Point defects in crystals that contain oxygen and their outward shift of the neighbours and maximum shift of a host atom

This table covers 10 point defects in crystals that contain oxygen. For each, it gives the outward shift of the neighbours and maximum shift of a host atom. We calculated them with MACE-MPA-0 in MACE.

\begin{tabular}{lrrrr}
\hline
crystal & crystal structure & defect & mean outward shift of neighbours (Å) & max. shift of a host atom (Å) \\
\hline
MgScGaO4 & R3m & O vacancy (next to 1 Mg and 3 Sc), cell of 27 atoms & 0.2 & 0.317 \\
Sr2ZrTiO6 & I4/m & Zr-on-Ti antisite, cell of 40 atoms & 0.1 & 0.162 \\
TiIrO4 & Cmmm & O vacancy (next to 1 Ir and 2 Ti), cell of 23 atoms & 0.0 & 0.643 \\
SrTiO3 & I4/mcm & Sr-on-Ti antisite, cell of 40 atoms & 0.2 & 0.548 \\
MgZn4O5 & R3m & O vacancy (site 3 of 5), cell of 29 atoms & -0.2 & 0.320 \\
MgAlGaO4 & R3m & Al-on-Ga antisite, cell of 28 atoms & -0.1 & 0.069 \\
GaIn3O6 & R3 & In vacancy (site 2 of 3), cell of 39 atoms & 0.2 & 0.261 \\
InCu7O4 & P2/m & Cu vacancy (site 2 of 4), cell of 23 atoms & 0.0 & 0.292 \\
NbPbO3 & cubic perovskite & Pb vacancy, cell of 39 atoms & 0.1 & 0.060 \\
Al2SiO5 & P-1 & O vacancy (site 5 of 10), cell of 31 atoms & 0.0 & 0.183 \\
\hline
\end{tabular}

In this set, the maximum shift of a host atom does not follow the outward shift of the neighbours in any clear way.